PBEsol calculations in VASP 6.6.1 give the maximum gap near the Fermi level, substitution energy and change in volume per atom of the 13 boron-doped crystals that contain carbon listed here.

```
crystal   crystal structure                                                              defect  max. gap near the Fermi level (eV)  substitution energy (eV)  change in volume (%)
CO2                  P3_121                                           B-doped, cell of 27 atoms                                6.22                    -2.802                 2.322
TiSiC2                 P3m1                                           B-doped, cell of 36 atoms                                0.44                     2.877                -1.763
CaCdC2O6                R-3                                           B-doped, cell of 40 atoms                                3.43                    -0.636                 0.325
SiC                  Cmc2_1  B-doped, +2% biaxial strain in the (11-20) plane, cell of 32 atoms                                1.21                     1.857                 0.213
LiC                    Immm                                           B-doped, cell of 32 atoms                                1.74                     2.465                 1.190
C                   diamond                                           B-doped, cell of 32 atoms                                3.85                     1.148                 0.939
Si5SnC6                  Cm                                           B-doped, cell of 24 atoms                                1.51                     2.108                -2.874
Si3Sn2C5                R3m                                           B-doped, cell of 30 atoms                                0.84                     2.615                -2.063
Si3GeC4                P3m1                                           B-doped, cell of 32 atoms                                1.66                     1.952                 1.363
GeC3O8                   C2                                           B-doped, cell of 24 atoms                                4.08                    -2.677                 2.732
Si4SnC5                 R3m                                           B-doped, cell of 30 atoms                                1.23                     1.590                 1.226
SnC3O8                   C2                                           B-doped, cell of 24 atoms                                2.59                    -2.730                 1.700
SiCO4                  P2_1                                           B-doped, cell of 24 atoms                                6.10                    -2.364                 3.507
```

As a rule, where the maximum gap near the Fermi level is larger, the substitution energy is lower. Compare B-doped LiC with B-doped SiC: maximum gap near the Fermi level 1.74 eV against 1.21 eV, substitution energy 2.465 eV against 1.857 eV. The maximum gap near the Fermi level of B-doped LiC is larger, and still its substitution energy is higher. At 2.877 eV, the substitution energy of B-doped TiSiC2 is the highest in the table. At -2.802 eV, that of B-doped CO2 is the lowest. The mean substitution energy is -2.242 eV among the 5 crystals that contain oxygen and 2.076 eV among the rest. The defects are neutral, and their energies refer to atoms exchanged with the pure elements.